**Calculated change in volume per atom and distance to the site's neighbours for point defects in crystals that contain silver**

The 10 point defects in crystals that contain silver in the table come with their change in volume per atom and distance to the site's neighbours. These are PET-OMat-S results from UPET 0.3.1.

| crystal | crystal structure | defect | change in volume (%) | mean distance to neighbours (Å) |
|---|---|---|---|---|
| Ag | fcc | 12.5% Pt | -2.77 | 2.907 |
| ZnAg2SnS4 | I-42m | V-doped, cell of 32 atoms | -2.09 | 2.234 |
| AgPt3 | Cu3Au type | Fe-doped, cell of 32 atoms | -0.92 | 2.766 |
| Ag4SeS | Amm2 | Bi-doped, cell of 24 atoms | -0.65 | 2.948 |
| NaTa2AgS6 | C2/m | Ti-doped, cell of 30 atoms | -0.27 | 2.569 |
| TaAgS3 | Cmcm | 8.33% P | -0.08 | 2.472 |
| Al2CoAg | P4/mmm | 25% Ni, −3% biaxial strain in the (001) plane | 0.15 | 2.473 |
| AgAuPd4Sn4 | Pm | 25% Sb | 0.61 | 2.947 |
| Ba2NaCu2AgO4 | P-1 | Zn-doped, cell of 30 atoms | 1.88 | 1.797 |
| Mg2InAgS4 | I-42m | 25% Bi | 10.07 | 2.888 |

Of all entries, Mg2InAgS4 with 25% Bi has the largest change in volume per atom, 10.07 %. Ag with 12.5% Pt has the smallest one, -2.77 %. The distance to the site's neighbours does not follow the change in volume per atom in any obvious way.